Table of ionisation energy, band gap and mean nearest-neighbour distance: films with (110) faces

This page collects calculated values of ionisation energy, band gap and mean nearest-neighbour distance for 9 films with (110) faces. All calculations were carried out in the unnamed plane-wave code with r2SCAN+D3(BJ).

```
crystal       crystal structure    film  ionisation energy (eV)  band gap (eV)  mean nearest-neighbour distance (Å)
SrCaSbI(110)             P4/mmm  13.2 Å                   3.662           0.71                                 3.18
MgHgTe2(110)              I-42d  11.4 Å                   5.574           1.76                                 2.76
LiZnP(110)         half-Heusler  18.3 Å                   4.178           1.40                                 2.43
GaAlP2(110)               I-42d   5.8 Å                   5.784           0.77                                 2.33
BeSnP2(110)               I-42d   5.7 Å                   5.499           0.35                                 2.22
LaSO(110)                  Cmce   8.0 Å                   3.924           2.30                                 2.20
Sr2SnO4(110)               Cmce  13.0 Å                   5.466           2.93                                 2.14
HfO2(110)                P2_1/c  10.8 Å                   6.106           4.41                                 2.03
Mg2V2O7(110)               C2/m  15.1 Å                   7.803           3.05                                 1.76
```

A larger mean nearest-neighbour distance usually goes with a smaller band gap in this table. MgHgTe2(110) and BeSnP2(110) run counter to this tendency. MgHgTe2(110) has the larger mean nearest-neighbour distance of the two, 2.76 Å against 2.22 Å, but a larger band gap, 1.76 eV against 0.35 eV. Although their mean nearest-neighbour distances are almost equal, at 2.22 Å and 2.20 Å, BeSnP2(110) and LaSO(110) differ markedly in band gap: 0.35 eV against 2.30 eV.